Calculated densities of states near the Fermi level for crystals that contain tantalum

In the following table, 8 crystals that contain tantalum are compared by their densities of states near the Fermi level. These values come from calculations with LDA in Elk. A separate method, rev-vdW-DF2, was used to relax the crystal structures before these calculations were made. The mean atomic mass does not come from the calculations, since it is fixed by the chemical formula.

```
crystal            DOS within 0.2 eV of the Fermi level (states/eV per atom)  mean atomic mass (u)
TaWS4 (P-6m2)                                                           0.39                  82.2
TaMoS4 (P-6m2)                                                          0.39                  67.5
TaCrS4 (P-6m2)                                                          0.43                  60.2
TaMoSe4 (P-6m2)                                                         0.44                  98.8
TaMoTe4 (P-6m2)                                                         0.55                 131.2
TaWTe2Se2 (P-6m2)                                                       0.56                 129.7
TaMoTeSe3 (P3m1)                                                        0.60                 106.9
TaPtTe4 (P2/m)                                                          0.64                 147.7
```

For TaMoS4 0.39 states/eV per atom, TaMoSe4 0.44 states/eV per atom, TaMoTe4 0.55 states/eV per atom, where only one element is replaced by the next one down its group, the density of states near the Fermi level goes up with each step. There is a general tendency for the mean atomic mass and the density of states near the Fermi level to rise together, so a higher mean atomic mass usually comes with a higher density of states near the Fermi level. TaMoTe4 and TaMoTeSe3 go against this tendency. TaMoTe4 has the higher mean atomic mass of the two (131.2 u against 106.9 u), but its density of states near the Fermi level (0.55 states/eV per atom) is lower than that of TaMoTeSe3 (0.60 states/eV per atom). Taking only the 4 crystals that contain tellurium, the mean density of states near the Fermi level comes out as 0.59 states/eV per atom, compared with 0.41 states/eV per atom for the remaining ones.